# A computational survey of lattice parameter b and volume per atom in crystals of space group P2/m that contain sulfur

We report the lattice parameter b and volume per atom of 19 crystals of space group P2/m that contain sulfur, calculated at the PBE+D3(BJ) level with VASP.

```json
[
  {"crystal": "Sn2Te3S", "b (Å)": 4.111, "volume per atom (Å³)": 28.204},
  {"crystal": "Sn2TeSe2S", "b (Å)": 3.866, "volume per atom (Å³)": 26.145},
  {"crystal": "Pt3SnSe6S2", "b (Å)": 3.732, "volume per atom (Å³)": 20.772},
  {"crystal": "Sn2SeS3", "b (Å)": 3.712, "volume per atom (Å³)": 23.327},
  {"crystal": "ZrSeS", "b (Å)": 3.688, "volume per atom (Å³)": 23.141},
  {"crystal": "HfSnS4", "b (Å)": 3.623, "volume per atom (Å³)": 22.207},
  {"crystal": "TaBiS4", "b (Å)": 3.618, "volume per atom (Å³)": 22.576},
  {"crystal": "Zr2TiSnS8", "b (Å)": 3.577, "volume per atom (Å³)": 21.088},
  {"crystal": "HfTiSe2S2", "b (Å)": 3.545, "volume per atom (Å³)": 21.143},
  {"crystal": "ZrTaTe2S2", "b (Å)": 3.526, "volume per atom (Å³)": 23.460},
  {"crystal": "Hf3NbS8", "b (Å)": 3.520, "volume per atom (Å³)": 20.610},
  {"crystal": "VSnSe2S2", "b (Å)": 3.483, "volume per atom (Å³)": 20.897},
  {"crystal": "ZrTaNbPtS8", "b (Å)": 3.465, "volume per atom (Å³)": 19.421},
  {"crystal": "VPtSe2S2", "b (Å)": 3.458, "volume per atom (Å³)": 18.809},
  {"crystal": "ZrHfTa2S8", "b (Å)": 3.447, "volume per atom (Å³)": 19.845},
  {"crystal": "GaPSe2S2", "b (Å)": 3.343, "volume per atom (Å³)": 19.220},
  {"crystal": "TaNb3S8", "b (Å)": 3.325, "volume per atom (Å³)": 18.941},
  {"crystal": "PtReS4", "b (Å)": 3.314, "volume per atom (Å³)": 17.417},
  {"crystal": "VAlS4", "b (Å)": 3.242, "volume per atom (Å³)": 17.207}
]
```

In broad terms, the volume per atom tends to be larger where the lattice parameter b is larger. Comparing Pt3SnSe6S2 with ZrTaTe2S2 illustrates a departure from the trend. With a lattice parameter b of 3.732 Å against 3.526 Å, Pt3SnSe6S2 might be expected to follow the pattern, yet its volume per atom of 20.772 Å³ is smaller than the 23.460 Å³ found for ZrTaTe2S2. Averaged over the 3 crystals that contain tellurium, the volume per atom is 25.936 Å³. For the other crystals the mean is 20.414 Å³. Sn2Te3S shows the largest volume per atom of the set (28.204 Å³). At the other end lies VAlS4, with 17.207 Å³.